**Calculated distance to the site's neighbours and density of states near the Fermi level of point defects in crystals that contain zirconium**

Calculated distance to the site's neighbours and density of states near the Fermi level for 10 point defects in crystals that contain zirconium are given in the table. The calculations used PBEsol as implemented in Quantum ESPRESSO 7.5.

| crystal | crystal structure | defect | mean distance to neighbours (Å) | DOS within 0.4 eV of the Fermi level (states/eV per atom) |
|---|---|---|---|---|
| ZrTa3C4 | C2/m | 16.7% W | 2.22 | 0.3 |
| Zr6CN5 | Cmmm | 20% O | 2.31 | 0.3 |
| Zr4Nb2C3N3 | P-3m1 | 11.1% P | 2.46 | 0.3 |
| ZrTi2N3 | P-3m1 | 11.1% Nb | 2.23 | 0.4 |
| Zr8N5 | P-4m2 | 12.5% Sn | 2.41 | 0.5 |
| Zr2Hf3N5 | C2/m | 6.67% O | 2.33 | 0.3 |
| ZrTaAlC | P-6m2 | 12.5% Hf | 2.23 | 0.4 |
| ZrTiSi2 | Pmc2_1 | 25% Hf | 2.69 | 0.4 |
| ZrAl3 | I4/mmm | Sc-doped, cell of 32 atoms | 2.89 | 0.3 |
| ZrMo2 | cubic Laves | 25% W | 2.67 | 0.6 |

The distance to the site's neighbours and the density of states near the Fermi level vary largely independently of each other in these data. Of the crystals listed, Sc-doped ZrAl3 has the largest distance to the site's neighbours, at 2.89 Å, while ZrTa3C4 with 16.7% W has the smallest, at 2.22 Å. A mean distance to the site's neighbours of 2.31 Å is found for the 4 crystals that contain carbon, compared with 2.54 Å for the remainder.